The table lists 8 films that contain nitrogen with their electron affinity, band gap and ionisation energy. All values were calculated with PBE in VASP.

```
crystal            crystal structure                    film  electron affinity (eV)  band gap (eV)  ionisation energy (eV)
Si2CN4(100)                     Aea2                   8.3 Å                    2.87          3.632                     6.5
LiPN2(110)                     I-42d                   6.4 Å                    2.95          2.999                     5.9
GaAlN2(11-20)                      –  8 Å, Ga at the surface                    3.64          2.036                     5.7
Al3PN2(100)                     Imm2                   8.4 Å                    3.71          1.672                     5.4
MgSiN2(11-20)                   P3m1                   4.7 Å                    3.62          1.493                     5.1
Al2InP2N(010)                      –  12 Å, N at the surface                    4.27          0.538                     4.8
Sc3Al2N5(010)                   Immm                   6.6 Å                    3.15          0.794                     3.9
Sc3Al2GaN6(11-20)                  –  9 Å, Ga at the surface                    2.89          0.964                     3.9
```

The mean ionisation energy is 4.7 eV for the 5 crystals that contain aluminium, and 5.8 eV for the rest. Compare the ionisation energy with the band gap. In most cases the crystal whose ionisation energy is higher also has the larger band gap. Compare Al2InP2N(010) and Sc3Al2GaN6(11-20). Al2InP2N(010) has the higher ionisation energy, 4.8 eV against 3.9 eV. But its band gap, 0.538 eV, is smaller than the 0.964 eV of Sc3Al2GaN6(11-20).